**Computed effective electron mass and volume per atom for crystals that contain sulfur**

The table below gives the effective electron mass and volume per atom of 10 crystals that contain sulfur, all calculated with revPBE+D3(BJ) in GPAW 26.7.0.

| crystal | structure | electron mass (mₑ) | volume per atom (Å³) |
|---|---|---|---|
| CsLuS2 | R-3m | 0.44 | 27.2 |
| In2SeS | P-6m2 | 0.10 | 27.0 |
| KLuS2 | R-3m | 0.51 | 24.0 |
| MgHgS2 | P-4m2 | 0.18 | 23.7 |
| Al4Se3S | P3m1 | 0.78 | 23.0 |
| Al2SeS | P-6m2 | 0.83 | 22.2 |
| Al4SeS3 | P3m1 | 0.49 | 21.5 |
| Zn4SeS3 | P-43m | 0.17 | 19.9 |
| BeHgS2 | P-4m2 | 0.18 | 18.9 |
| Be4SeS3 | P-43m | 0.34 | 14.4 |

The volume per atom does not follow the effective electron mass in any clear way in this set. The volume per atom ranges from 14.4 Å³ for Be4SeS3 up to 27.2 Å³ for CsLuS2.